Below you'll find distance to the site's neighbours, gap between filled and empty levels and change in volume per atom for 7 point defects in crystals that contain lithium. These are calculated values. I used the unnamed code with r2SCAN+D3(BJ).

```
crystal,crystal structure,defect,mean distance to neighbours (Å),gap between filled and empty levels (eV),change in volume (%)
LiNbO3,R3c,25% Cu,2.36,1.39,1.583
LiAsSe2,C2/m,"P-doped, cell of 32 atoms",2.33,0.36,-0.485
Li7TaO6,R3,"S-doped, cell of 56 atoms",2.28,4.19,3.371
Li2O,antifluorite,"P-doped, cell of 48 atoms",2.25,0.00,6.437
NaLiNb2O6,R3,"N-doped, cell of 40 atoms",2.19,1.01,0.498
LiTaO3,R3c,12.5% Te,2.03,0.00,0.484
LiF,rock salt,"O-doped, cell of 54 atoms",2.01,0.00,0.508
```

The distance to the site's neighbours ranges from 2.01 Å for O-doped LiF to 2.36 Å for LiNbO3 with 25% Cu. If you sort by distance to the site's neighbours, the gap between filled and empty levels mostly rises along with it. A larger distance to the site's neighbours tends to mean a larger gap between filled and empty levels. It doesn't hold for every pair. LiNbO3 with 25% Cu has a distance to the site's neighbours of 2.36 Å and S-doped Li7TaO6 one of 2.28 Å. Still, the gap between filled and empty levels of LiNbO3 with 25% Cu (1.39 eV) is smaller than that of S-doped Li7TaO6 (4.19 eV).